Isotopically pure lattice thermal conductivity at 300 K and mean nearest-neighbour distance of crystals of space group P-4m2 that contain sulfur

For this report, 8 crystals of space group P-4m2 that contain sulfur were studied. Their isotopically pure lattice thermal conductivity at 300 K and mean nearest-neighbour distance, as calculated with PBEsol in Quantum ESPRESSO, are shown in the table.

| crystal | lattice thermal conductivity at 300 K, single isotopes (W/(m K)) | mean nearest-neighbour distance (Å) |
|---|---|---|
| Cd2TeS | 4.39 | 2.6212 |
| Cd2SeS | 9.68 | 2.5609 |
| Mg2TeS | 10.18 | 2.5570 |
| MgCdS2 | 11.02 | 2.4661 |
| Zn2TeS | 12.83 | 2.4265 |
| CdZnS2 | 14.87 | 2.3799 |
| ZnBeS2 | 33.44 | 2.1696 |
| Be2SeS | 121.37 | 2.1381 |

The order of the crystals by isotopically pure lattice thermal conductivity at 300 K is the reverse of their order by mean nearest-neighbour distance for every crystal in the table. Among these crystals, the mean nearest-neighbour distance is largest for Cd2TeS (2.6212 Å) and smallest for Be2SeS (2.1381 Å).